For 11 crystals that contain bromine I computed the mean nearest-neighbour distance and effective electron mass using PBE as implemented in GPAW 26.7.0. The values are collected below.

| crystal | structure | mean nearest-neighbour distance (Å) | electron mass (mₑ) |
|---|---|---|---|
| KHfPBr2 | P-6m2 | 2.75 | 1.182 |
| CsBa2Br5 | I4/mcm | 3.33 | 0.816 |
| Rb2BrF | P4/mbm | 2.97 | 0.415 |
| K3BrCl2 | P-3m1 | 3.32 | 0.383 |
| CsRb2KI2Br2 | I-4m2 | 3.56 | 0.383 |
| NaBr | rock salt | 3.02 | 0.324 |
| Rb2SnI3Br3 | Fmm2 | 3.04 | 0.302 |
| CsKBa4As2Br4 | Imm2 | 3.37 | 0.287 |
| CaMgAsBr | Pmm2 | 2.71 | 0.208 |
| Bi4PBrO4 | C2/m | 2.41 | 0.184 |
| Cs2Sn2Br3Cl3 | P4mm | 3.07 | 0.161 |

The effective electron mass and the mean nearest-neighbour distance appear unrelated here. The effective electron mass ranges from 0.161 mₑ for Cs2Sn2Br3Cl3 to 1.182 mₑ for KHfPBr2. I cannot tell from these calculations whether every one of these crystals can be made. Some are known only on paper.